The table lists the gap between filled and empty levels, maximum shift of a host atom and outward shift of the neighbours of 10 sulfur vacancies. All values were calculated with PBE in VASP.

```
crystal   crystal structure                                                                 defect  gap between filled and empty levels (eV)  max. shift of a host atom (Å)  mean outward shift of neighbours (Å)
Cd4HgS5                 R3m                              S vacancy (site 4 of 5), cell of 29 atoms                                     1.351                           1.46                                 −0.07
ZnS                wurtzite  S vacancy, −0.5% biaxial strain in the (0001) plane, cell of 35 atoms                                     2.028                           0.53                                 −0.21
SiS2                  I-42d                                            S vacancy, cell of 23 atoms                                     2.664                           0.52                                 −0.35
Al5AgS8               F-43m                             S vacancy (next to 4 Al), cell of 27 atoms                                     1.214                           0.48                                  0.03
MnS                   I-4m2     S vacancy, +2% biaxial strain in the (001) plane, cell of 31 atoms                                     1.135                           0.39                                 −0.39
Mg4CdS5                 R3m                              S vacancy (site 3 of 5), cell of 29 atoms                                     1.438                           0.25                                 −0.18
Sb4Te3S3                  –                       S vacancy (3-fold site), sheet, cell of 19 atoms                                     0.349                           0.25                                 −0.05
WTeS                      –                                     S vacancy, sheet, cell of 35 atoms                                     0.821                           0.09                                 −0.03
Mg4ZnS5                C2/m                             S vacancy (next to 6 Mg), cell of 29 atoms                                     0.619                           0.07                                 −0.06
Na2S           antifluorite                                            S vacancy, cell of 47 atoms                                     1.118                           0.04                                  0.04
```

The gap between filled and empty levels ranges from 0.349 eV for the S vacancy in Sb4Te3S3 to 2.664 eV for the S vacancy in SiS2. Where the maximum shift of a host atom is larger, the gap between filled and empty levels is mostly larger too. The S vacancy in Sb4Te3S3 and the S vacancy in Na2S break the tendency. With 0.25 Å, the maximum shift of a host atom of the S vacancy in Sb4Te3S3 is larger than the 0.04 Å of the S vacancy in Na2S. Its gap between filled and empty levels, 0.349 eV, is smaller than the 1.118 eV of the S vacancy in Na2S.